# A comparison of Fermi velocity and density of states near the Fermi level in crystals of space group R-3m

In the following table, 7 crystals of space group R-3m are compared by their Fermi velocity and density of states near the Fermi level. These values come from calculations with LDA (VWN) in FLEUR. Before these calculations, the crystal structures were relaxed with LDA, which is another method. The mean atomic mass is included for comparison. It is found from the formula rather than from the calculations.

<table>
<tr><th>crystal</th><th>mean Fermi velocity (×10⁵ m/s)</th><th>DOS within 0.2 eV of the Fermi level (states/eV per atom)</th><th>mean atomic mass (u)</th></tr>
<tr><td>NbRuN2</td><td>5.73</td><td>0.411</td><td>55.50</td></tr>
<tr><td>NbAlN2</td><td>4.60</td><td>0.226</td><td>36.98</td></tr>
<tr><td>NbCrN2</td><td>5.13</td><td>0.496</td><td>43.23</td></tr>
<tr><td>CdSnTe2</td><td>6.92</td><td>0.284</td><td>121.58</td></tr>
<tr><td>ZrWC2</td><td>6.03</td><td>0.282</td><td>74.77</td></tr>
<tr><td>TiWC2</td><td>6.05</td><td>0.309</td><td>63.93</td></tr>
<tr><td>HfWC2</td><td>6.22</td><td>0.274</td><td>96.59</td></tr>
</table>

Looking at the density of states near the Fermi level, the two ends of the range are NbCrN2 with 0.496 states/eV per atom and NbAlN2 with 0.226 states/eV per atom. Knowing the density of states near the Fermi level of a crystal here does not say much about its mean atomic mass.